The table lists the transverse speed of sound, lattice thermal conductivity at 300 K, lattice parameter a and Poisson's ratio of 8 crystals of space group I-4, as calculated with PET-OMat-S in UPET 0.3.1.

```
crystal,transverse speed of sound (km/s),lattice thermal conductivity at 300 K (W/(m K)),a (Å),Poisson's ratio
Al2GaBN4,5.94,56,4.26,0.2245
BAsO4,3.55,44,4.59,0.1759
LiSnBO4,3.17,8,4.77,0.2717
LiBePS4,3.11,7,5.64,0.2612
Zn2GeSnAs4,2.51,11,5.84,0.2501
GaCuHg2Se4,1.70,1,6.00,0.3287
Hg2GeSnAs4,1.82,1,6.15,0.3149
GaCuHg2Te4,1.62,1,6.40,0.3064
```

In general, the lattice thermal conductivity at 300 K is lower where the Poisson's ratio is higher. Not all crystals follow this pattern. For Al2GaBN4, the Poisson's ratio is 0.2245 and thus higher than the 0.1759 of BAsO4, while the lattice thermal conductivity at 300 K of Al2GaBN4 (56 W/(m K)) is higher than that of BAsO4 (44 W/(m K)). It is not shown by these calculations whether all of the crystals can be made. Some are known only on paper.